Crystals of space group I4_1/amd that contain oxygen: computed mean nearest-neighbour distance and density

I calculated the mean nearest-neighbour distance and density of 11 crystals of space group I4_1/amd that contain oxygen with PET-OMAD-S+D3(BJ) in UPET. The results are in the table. Unlike the other columns, the mean atomic mass follows directly from the formula.

\begin{tabular}{lrrr}
\hline
crystal & mean nearest-neighbour distance (Å) & density (g/cm³) & mean atomic mass (u) \\
\hline
SiO2 & 1.760 & 3.91 & 20 \\
ScVO4 & 1.765 & 3.87 & 27 \\
ZrSiO4 & 1.709 & 4.71 & 31 \\
GeO2 & 1.871 & 5.59 & 35 \\
HfSiO4 & 1.705 & 7.07 & 45 \\
LuVO4 & 1.789 & 6.38 & 48 \\
HfTiO4 & 1.837 & 6.80 & 48 \\
SnO2 & 2.053 & 6.16 & 50 \\
HfSnO4 & 1.958 & 7.88 & 60 \\
HfO2 & 2.039 & 8.54 & 70 \\
TaBiO4 & 1.932 & 8.18 & 76 \\
\hline
\end{tabular}

The mean nearest-neighbour distance ranges from 1.705 Å for HfSiO4 to 2.053 Å for SnO2. On the whole, the mean atomic mass is higher where the mean nearest-neighbour distance is larger. ScVO4 and HfSiO4 go against this. The mean nearest-neighbour distance of ScVO4 is larger (1.765 Å against 1.705 Å), but its mean atomic mass is lower (27 u against 45 u). A further exception is SnO2 compared with TaBiO4. SnO2 has the larger mean nearest-neighbour distance (2.053 Å versus 1.932 Å), while its mean atomic mass of 50 u is lower than that of TaBiO4, which is 76 u.